**Calculated lattice parameter a, bulk modulus and Poisson's ratio for crystals of space group Fmm2**

The following 6 crystals of space group Fmm2 were calculated with MACE-MPA-0+D3(BJ) in MACE, and the table reports their lattice parameter a, bulk modulus and Poisson's ratio.

| crystal | a (Å) | bulk modulus (GPa) | Poisson's ratio |
|---|---|---|---|
| Cu2WSe2S2 | 7.5995 | 28.74 | 0.1927 |
| ZrHf2TiBr4N4 | 7.0150 | 44.06 | 0.2229 |
| Sc7AlN8 | 7.3145 | 171.14 | 0.3052 |
| BaZrHfSnO6 | 8.3858 | 145.90 | 0.3117 |
| Zn2Cd2TeSe3 | 8.4268 | 51.32 | 0.3522 |
| Zn2Cd2Te3Se | 8.7346 | 47.88 | 0.3522 |

Among the crystals listed, Zn2Cd2Te3Se has the largest lattice parameter a, at 8.7346 Å, while ZrHf2TiBr4N4 has the smallest, at 7.0150 Å. There is a general tendency for the lattice parameter a to increase along with the Poisson's ratio, with some departures from it. ZrHf2TiBr4N4 and Cu2WSe2S2 run counter to this tendency. ZrHf2TiBr4N4 has the higher Poisson's ratio of the two, 0.2229 against 0.1927, but a smaller lattice parameter a, 7.0150 Å against 7.5995 Å.